Table of densities of states near the Fermi level for crystals of space group R3

Using GPAW and LDA, the densities of states near the Fermi level were calculated for 6 crystals of space group R3, as listed in the table below. Before these calculations, all structures had been relaxed with PBEsol. The mean atomic mass in the table is not a calculated result. It follows directly from the formula.

| crystal | DOS within 0.2 eV of the Fermi level (states/eV per atom) | mean atomic mass (u) |
|---|---|---|
| Co3NiSi4 | 0.39 | 43.48 |
| Co3PtSi4 | 0.42 | 60.53 |
| LiAuIr2O6 | 0.62 | 68.43 |
| NaLiIr2O6 | 0.58 | 51.04 |
| Ti2RuBiO6 | 0.34 | 50.18 |
| Co3PdSi4 | 0.42 | 49.44 |

The highest density of states near the Fermi level belongs to LiAuIr2O6, and the lowest to Ti2RuBiO6. A higher mean atomic mass tends to come with a higher density of states near the Fermi level in this table.

Co3PtSi4 does not fit this tendency. Its mean atomic mass is higher than that of NaLiIr2O6 (60.53 u against 51.04 u), yet its density of states near the Fermi level is lower (0.42 states/eV per atom against 0.58 states/eV per atom). NaLiIr2O6 and Ti2RuBiO6 have nearly the same mean atomic mass (51.04 u and 50.18 u) but clearly different densities of states near the Fermi level (0.58 states/eV per atom and 0.34 states/eV per atom). Splitting the table helps here: 3 crystals contain oxygen, with a mean density of states near the Fermi level of 0.51 states/eV per atom, against 0.41 states/eV per atom for the others.